# Work function and density of states near the Fermi level of films that contain palladium

Below you'll find 8 films that contain palladium with their work function and density of states near the Fermi level. These are calculated values. The method was LDA, run in VASP. I took structures that had already been relaxed with PBE.

| crystal | crystal structure | film | work function (eV) | DOS within 0.2 eV of the Fermi level (states/eV per atom) |
|---|---|---|---|---|
| NiPdTeSe(11-20) | P3m1 | 5.9 Å | 5.05 | 0.595 |
| LaPd3(111) | Cu3Au type | 12.2 Å | 4.00 | 0.333 |
| PdPtSi2(010) | Pmc2_1 | 18.2 Å | 5.08 | 0.417 |
| Co3Pd2Si5(110) | – | 10 Å, Pd at the surface | 5.28 | 0.646 |
| TaPd3(100) | I4/mmm | 3.9 Å | 5.26 | 1.168 |
| FeCoPd2(110) | Pmmm | 8.8 Å | 5.26 | 1.113 |
| PdGe(001) | Pnma | 9.5 Å | 4.85 | 0.518 |
| ZnPd(101) | P4/mmm | 4.4 Å | 4.91 | 0.324 |

The density of states near the Fermi level ranges from 0.324 states/eV per atom for ZnPd(101) to 1.168 states/eV per atom for TaPd3(100). Crystals with a higher density of states near the Fermi level mostly have a larger work function as well. It is a tendency, not a strict rule. TaPd3(100) and Co3Pd2Si5(110) go against this. TaPd3(100) has the higher density of states near the Fermi level, 1.168 states/eV per atom against 0.646 states/eV per atom. Yet its work function is smaller, 5.26 eV against 5.28 eV.